Crystals that contain oxygen compared by degrees of spin polarisation near the Fermi level

The degrees of spin polarisation near the Fermi level shown here were calculated for 10 crystals that contain oxygen with the unnamed code at the r2SCAN level. The geometries come from a prior relaxation with PBE. The mean atomic mass is not a calculated result. It follows from the chemical formula.

```
crystal,mean atomic mass (u),degree of spin polarisation (%)
ErAgSO (I-4m2),80.8,96.3
SrEu3O4 (Pm-3m),75.9,87.2
VAuO2 (R-3m),70.0,85.8
CdCu2SnO4 (P-3m1),52.8,69.7
TaVO4 (Cmmm),49.3,100.0
SrRuO3 (Imma),47.3,99.2
CdCu2GeO4 (P-3m1),47.0,61.0
Ba2VPO6 (P4/mmm),45.3,78.9
SrCaVO4 (I4mm),34.7,95.8
YTiAl2O6 (P4/mmm),28.7,100.0
```

Compared crystal by crystal, mean atomic mass and degree of spin polarisation near the Fermi level follow no recognizable pattern. With mean atomic masses of 47.3 u and 47.0 u, SrRuO3 and CdCu2GeO4 are close in mean atomic mass. Their degrees of spin polarisation near the Fermi level, 99.2 % and 61.0 %, differ clearly.